**Survey of films that contain hafnium with respect to work function and surface energy**

For 12 films that contain hafnium, the work function and surface energy were calculated with PBEsol using VASP 6.6.1. The results are collected in the following table.

| crystal | crystal structure | film | work function (eV) | surface energy (J/m²) |
|---|---|---|---|---|
| ZrHfNbN3(010) | Imm2 | 6.7 Å | 2.409 | 1.64 |
| Hf2Ti2NbN5(010) | Imm2 | 8.8 Å | 2.682 | 1.58 |
| Hf4NbC3N2(010) | Imm2 | 4.5 Å | 2.777 | 1.99 |
| HfTiSiC(100) | Pmn2_1 | 6.1 Å | 3.196 | 2.45 |
| Hf6Al2CN(110) | C2/m | 9.5 Å | 3.430 | 2.54 |
| HfTi2N3(001) | Immm | 4.6 Å | 3.510 | 3.10 |
| Zr2HfTiN2(010) | Amm2 | 3.8 Å | 3.585 | 2.37 |
| Hf4C3N(11-20) | R-3m | 8.1 Å | 3.590 | 3.74 |
| Hf2SiC(100) | Pmn2_1 | 4.8 Å | 3.637 | 2.60 |
| ZrHfSi2(010) | P2_1/m | 5.6 Å | 3.838 | 2.06 |
| Hf2CoAuSn2(11-20) | R3m | 8.8 Å | 4.375 | 1.93 |
| HfSi(110) | NiAs type | 9.7 Å | 4.503 | 1.52 |

The largest work function in the table belongs to HfSi(110) (4.503 eV), the smallest to ZrHfNbN3(010) (2.409 eV). Sorting the crystals by surface energy does not bring out any consistent trend in the work function. The 3 crystals that contain niobium have a mean work function of 2.623 eV, compared with 3.740 eV for the remaining ones.